# Computed substitution energy, distance to the site's neighbours and density of states near the Fermi level of selected point defects in crystals that contain niobium

Calculations with PBEsol in the unnamed plane-wave code supplied the substitution energy, distance to the site's neighbours and density of states near the Fermi level shown below for 9 point defects in crystals that contain niobium.

\begin{tabular}{lrrrrr}
\hline
crystal & crystal structure & defect & substitution energy (eV) & mean distance to neighbours (Å) & DOS within 0.4 eV of the Fermi level (states/eV per atom) \\
\hline
TaNbWSi6 & P2 & Ga-doped, cell of 36 atoms & 0.414 & 2.827 & 0.31 \\
Zr3Nb2Ga3 & P6\_3/mcm & Zn-doped, cell of 32 atoms & 1.119 & 2.865 & 0.70 \\
TaNbC2 & R-3m & Mn-doped, cell of 28 atoms & 2.489 & 2.158 & 0.38 \\
Nb & I4/mmm & W-doped, +1.5\% biaxial strain in the (001) plane, cell of 32 atoms & -0.056 & 3.012 & 1.30 \\
NbS & NiAs type & Cl-doped, cell of 36 atoms & 1.862 & 2.602 & 0.62 \\
NbN & WC type & W-doped, cell of 36 atoms & 1.434 & 2.181 & 0.10 \\
Nb4VSe8 & P6\_3/mmc & S-doped, cell of 26 atoms & -0.421 & 2.436 & 0.41 \\
Nb3Pt & Pm-3n & Cu-doped, cell of 32 atoms & 1.820 & 2.834 & 1.06 \\
NbPt2Si3 & Pmc2\_1 & As-doped, cell of 24 atoms & 0.627 & 2.658 & 0.29 \\
\hline
\end{tabular}

The distance to the site's neighbours ranges from 2.158 Å for Mn-doped TaNbC2 to 3.012 Å for W-doped Nb. Crystals with a larger distance to the site's neighbours tend to have a higher density of states near the Fermi level as well, although the relation is not strict. The tendency does not hold for Ga-doped TaNbWSi6 and Cl-doped NbS. With a distance to the site's neighbours of 2.827 Å, Ga-doped TaNbWSi6 exceeds Cl-doped NbS (2.602 Å), while its density of states near the Fermi level of 0.31 states/eV per atom is lower than the 0.62 states/eV per atom of Cl-doped NbS. Ga-doped TaNbWSi6 and Cu-doped Nb3Pt have almost the same distance to the site's neighbours (2.827 Å and 2.834 Å), but their densities of states near the Fermi level differ clearly: 0.31 states/eV per atom against 1.06 states/eV per atom. The defects considered carry no charge, and their energies assume atoms are exchanged with the pure elements.